This table reports the band gap, density and mean nearest-neighbour distance of 10 crystals with the zinc-blende structure, calculated with rSCAN using VASP. The column of mean atomic masses is derived from the formulas rather than computed.

| crystal | band gap (eV) | density (g/cm³) | mean nearest-neighbour distance (Å) | mean atomic mass (u) |
|---|---|---|---|---|
| ScN | 2.8 | 3.4 | 2.11 | 29.48 |
| ZnS | 2.7 | 4.1 | 2.33 | 48.72 |
| AlAs | 1.8 | 3.7 | 2.46 | 50.95 |
| ZnTe | 1.7 | 5.6 | 2.65 | 96.49 |
| BP | 1.4 | 3.0 | 1.96 | 20.89 |
| CdTe | 1.1 | 5.6 | 2.84 | 120.00 |
| SiSn | 0.7 | 4.5 | 2.61 | 73.40 |
| GaBi | 0.0 | 7.2 | 2.75 | 139.35 |
| NiSb | 0.0 | 6.6 | 2.45 | 90.23 |
| HgTe | 0.0 | 7.6 | 2.85 | 164.09 |

Crystals with a higher mean atomic mass tend to have a higher density as well. An exception is CdTe: its mean atomic mass (120.00 u) is higher than that of NiSb (90.23 u), yet its density, 5.6 g/cm³, is lower than that of NiSb (6.6 g/cm³). Despite its heavier atoms, CdTe is less dense than NiSb. The reason is the larger room each atom of CdTe occupies, 35.4 Å³ compared with 22.6 Å³, since density is mean atomic mass over volume per atom. Among these crystals, HgTe has the highest density, 7.6 g/cm³, and BP the lowest density, 3.0 g/cm³. A mean density of 6.3 g/cm³ is found for the 3 entries that contain tellurium, while the remaining entries give 4.6 g/cm³.